Computed defect formation energy, outward shift of the neighbours and maximum shift of a host atom of point defects in crystals that contain cobalt

Below are the defect formation energy, outward shift of the neighbours and maximum shift of a host atom of 10 point defects in crystals that contain cobalt, all calculated with MACE-MPA-0 using MACE.

| crystal | crystal structure | defect | defect formation energy (eV) | mean outward shift of neighbours (Å) | max. shift of a host atom (Å) |
|---|---|---|---|---|---|
| Co2NiS4 | spinel | S-on-Co antisite, cell of 28 atoms | 2.44 | 0.09 | 0.098 |
| CoNiSi2 | Pmn2_1 | Si-on-Co antisite, −1.5% biaxial strain in the (100) plane, cell of 32 atoms | 1.92 | 0.05 | 0.230 |
| CoNi3 | I4/mmm | Co-on-Ni antisite (site 1 of 2), cell of 32 atoms | 0.04 | −0.01 | 0.014 |
| TiNbCo4 | F-43m | Ti vacancy, cell of 23 atoms | 2.80 | −0.03 | 0.259 |
| CoNiB2 | Amm2 | Co vacancy, cell of 23 atoms | 1.33 | 0.01 | 0.131 |
| Fe3CoNi8 | Cmmm | Co-on-Fe antisite (next to 2 Co and 10 Ni), cell of 24 atoms | 0.39 | −0.01 | 0.012 |
| Fe4CoNi3 | Cmmm | Ni-on-Fe antisite, cell of 32 atoms | −0.15 | −0.01 | 0.033 |
| Mn2Fe2Co | I4mm | Mn vacancy (next to 8 Fe), cell of 24 atoms | 1.71 | −0.15 | 0.174 |
| Al7Co | P-6m2 | Al vacancy (site 1 of 4), cell of 31 atoms | 1.58 | −0.11 | 0.135 |
| CoSi2 | fluorite | Co vacancy, cell of 23 atoms | 2.84 | −0.03 | 0.032 |

There is no clear trend linking the outward shift of the neighbours to the maximum shift of a host atom in these results. I treat the defects as neutral and give their energies for atoms exchanged with the pure elements.